Calculated gap between filled and empty levels and maximum atomic spin moment for a set of point defects in crystals that contain zirconium

The table lists 10 point defects in crystals that contain zirconium. For each, the gap between filled and empty levels and maximum atomic spin moment come from HSE06@PBE calculations run in GPAW. The structures used here were relaxed beforehand with PBE.

```
crystal     crystal structure                                      defect  gap between filled and empty levels (eV)  max. spin moment of an atom (μB)
Zr3Hf3N4O6                 Cm                   C-doped, cell of 32 atoms                                     0.882                             0.172
ZrHfO4                  I-4m2                  Bi-doped, cell of 30 atoms                                     0.962                             0.175
ZrSiC2                   P3m1                  La-doped, cell of 32 atoms                                     0.619                             0.178
ZrGeSn2O8                 I-4  Sn vacancy (4-fold site), cell of 23 atoms                                     1.887                             0.411
ZrSiO4                 I4_1/a                  Ta-doped, cell of 24 atoms                                     2.276                             0.732
Zr3Si3N8                   R3                   B-doped, cell of 28 atoms                                     0.979                             0.199
Ba2ZrHfO6              P4/mmm                   P-doped, cell of 30 atoms                                     1.119                             0.255
Zr2HfSiO8                Cmmm                  Nb-doped, cell of 48 atoms                                     2.044                             0.660
ZrHf3O8                  Pmm2                   N-doped, cell of 24 atoms                                     1.656                             0.227
Ba2ZrSnO6              P4/mmm            F interstitial, cell of 31 atoms                                     3.097                             0.326
```

- Crystals with a larger maximum atomic spin moment mostly have a larger gap between filled and empty levels as well, though not without exceptions.
- Nb-doped Zr2HfSiO8 and the F interstitial in Ba2ZrSnO6 go against this. The maximum atomic spin moment of Nb-doped Zr2HfSiO8 is larger (0.660 μB against 0.326 μB), but its gap between filled and empty levels is smaller (2.044 eV against 3.097 eV).
- Ta-doped ZrSiO4 has the largest maximum atomic spin moment in the table (0.732 μB). The smallest maximum atomic spin moment belongs to C-doped Zr3Hf3N4O6 (0.172 μB).
- For the 4 crystals that contain silicon, the maximum atomic spin moment averages 0.442 μB. The remaining crystals average 0.261 μB.